Calculated densities of states near the Fermi level for crystals of space group P3m1 that contain phosphorus

The densities of states near the Fermi level shown for these 19 crystals of space group P3m1 that contain phosphorus come from PBE calculations run in GPAW 26.7.0. Mean atomic masses come from the chemical formulas, not from the calculations.

| crystal | mean atomic mass (u) | DOS within 0.2 eV of the Fermi level (states/eV per atom) |
|---|---|---|
| Al3PN2 | 23.3 | 0.110 |
| Na4PNCl2 | 26.0 | 0.173 |
| MgSiP2 | 28.6 | 0.151 |
| AlFePN | 32.0 | 0.691 |
| CuSi2P3 | 35.4 | 0.348 |
| Na4PBr2N | 37.1 | 0.191 |
| ZnSiP2 | 38.9 | 0.212 |
| Na4PI2N | 48.8 | 0.222 |
| InBAsP | 57.9 | 0.060 |
| TaPC2 | 59.0 | 0.260 |
| GaSbP2 | 63.4 | 0.347 |
| AlCo2Ag2P | 65.3 | 0.696 |
| In3PN2 | 67.2 | 0.119 |
| Ga2InSbP2 | 73.0 | 0.128 |
| AlInSbP | 73.6 | 0.071 |
| Al4Bi2SbP | 84.8 | 0.050 |
| TaWMoP3 | 92.3 | 0.456 |
| In3Sb2P | 103.2 | 0.060 |
| Hg2PBr | 128.0 | 0.277 |

The density of states near the Fermi level does not follow the mean atomic mass in any clear way here. Some of these crystals exist only on paper, and calculations of this kind do not show which of them can be made.